The densities of 13 crystals that contain palladium are given below. These values come from calculations with PBE in VASP 6.6.1. The mean atomic mass is not a calculated result. It follows directly from the chemical formula.

| crystal | structure | mean atomic mass (u) | density (g/cm³) |
|---|---|---|---|
| ZnPdIr2B2 | Cc | 96.31 | 12.71 |
| ZnPd2 | Pnma | 92.74 | 10.39 |
| Co2Pd2N | P4/mmm | 68.94 | 9.49 |
| Mn2Fe3Ni4Pd | P4mm | 61.86 | 8.37 |
| CoPdRuSi6 | Imm2 | 48.33 | 5.54 |
| CaTiPd4P4 | C2/m | 63.75 | 6.57 |
| LaPd3I2N2 | Cc | 92.50 | 6.33 |
| PdPbO2 | Imma | 86.40 | 9.12 |
| Pd5Pb3 | Pbam | 144.21 | 12.23 |
| Ni2PdRuSi2Ge2 | Pm | 65.79 | 7.81 |
| Al2Ni9Pd | P4/mmm | 57.39 | 8.23 |
| CuPdSn2 | P-3m1 | 101.85 | 8.45 |
| InNiCuPd | F-43m | 85.87 | 9.67 |

There is a general trend between the density and the mean atomic mass. It is not strict, but a higher density mostly means a higher mean atomic mass. An exception to the trend: Mn2Fe3Ni4Pd has a higher density than LaPd3I2N2 (8.37 g/cm³ against 6.33 g/cm³), but a lower mean atomic mass (61.86 u against 92.50 u). Here LaPd3I2N2 has heavier atoms than Mn2Fe3Ni4Pd. One might therefore expect LaPd3I2N2 to be denser. But its atoms occupy 24.25 Å³ each, against 12.27 Å³ for Mn2Fe3Ni4Pd. The extra volume more than offsets the extra mass. Two crystals can match in the density and still differ in the mean atomic mass. For Mn2Fe3Ni4Pd and CuPdSn2 the densities are 8.37 g/cm³ and 8.45 g/cm³. The mean atomic masses are 61.86 u and 101.85 u. The density ranges from 5.54 g/cm³ for CoPdRuSi6 to 12.71 g/cm³ for ZnPdIr2B2. So ZnPdIr2B2 has the highest value, and CoPdRuSi6 has the lowest.